### Fermi velocity and lattice parameter a in a set of crystals of the CdI2 type

Listed here are 6 crystals of the CdI2 type together with their Fermi velocity and lattice parameter a. The values come from r2SCAN calculations run in the unnamed plane-wave code.

| crystal | mean Fermi velocity (×10⁵ m/s) | a (Å) |
|---|---|---|
| TaW2 | 7.386 | 4.5265 |
| AsTe2 | 9.881 | 4.2048 |
| PtBi2 | 8.684 | 4.1660 |
| LiAg2 | 11.770 | 2.8686 |
| LiAu2 | 12.669 | 2.8463 |
| LiCu2 | 9.883 | 2.5353 |

- The lattice parameter a is largest for TaW2 and smallest for LiCu2, with values of 4.5265 Å and 2.5353 Å.
- Crystals with a larger lattice parameter a tend to have a lower Fermi velocity.
- Compare AsTe2 with PtBi2: the lattice parameter a is 4.2048 Å for AsTe2 and 4.1660 Å for PtBi2, so AsTe2 has the larger lattice parameter a. Its Fermi velocity, however, is higher, 9.881 ×10⁵ m/s against 8.684 ×10⁵ m/s.
- Replacing one element by the next in its group moves the lattice parameter a up at some steps and down at others (LiCu2 2.5353 Å, LiAg2 2.8686 Å, LiAu2 2.8463 Å).